# Calculated mean nearest-neighbour distance and density of crystals of space group Pm

Here are the mean nearest-neighbour distance and density I calculated for 13 crystals of space group Pm, using PBE as implemented in VASP 6.6.1. I included the mean atomic mass, though it comes from the formula alone and not from the calculations.

| crystal | mean atomic mass (u) | mean nearest-neighbour distance (Å) | density (g/cm³) |
|---|---|---|---|
| NbWMo2 | 117.16 | 2.7452 | 11.870 |
| ZrTiTa2Ir4Si4 | 115.18 | 2.5138 | 12.594 |
| Pt3WSi4 | 110.18 | 2.4678 | 11.964 |
| Mg4CuBi2Sb3 | 94.40 | 2.7933 | 5.230 |
| AlIn2BSb4 | 94.31 | 2.5496 | 5.221 |
| ZnCd3Te2S2 | 90.24 | 2.5794 | 5.115 |
| AlGa2BiN4 | 53.93 | 1.9793 | 6.678 |
| MgZnSeS | 50.18 | 2.4262 | 3.563 |
| Al3B5As8 | 45.90 | 2.0840 | 4.397 |
| ZrTi3Si4 | 43.40 | 2.5176 | 4.596 |
| BaSrPb2S4O16 | 42.65 | 1.6777 | 5.006 |
| LiNbSO | 36.98 | 2.0463 | 3.813 |
| Ti3VB4 | 29.72 | 2.0568 | 4.817 |

The mean nearest-neighbour distance ranges from 1.6777 Å for BaSrPb2S4O16 up to 2.7933 Å for Mg4CuBi2Sb3. The mean atomic mass and the mean nearest-neighbour distance broadly go together here, so that a higher mean atomic mass usually comes with a larger mean nearest-neighbour distance.

An example that does not follow the pattern is ZrTiTa2Ir4Si4, whose mean atomic mass of 115.18 u exceeds the 90.24 u of ZnCd3Te2S2, while the mean nearest-neighbour distance of ZrTiTa2Ir4Si4 (2.5138 Å) is smaller than that of ZnCd3Te2S2 (2.5794 Å). ZrTi3Si4 and BaSrPb2S4O16 have nearly the same mean atomic mass, 43.40 u and 42.65 u, yet their mean nearest-neighbour distances differ clearly, at 2.5176 Å and 1.6777 Å.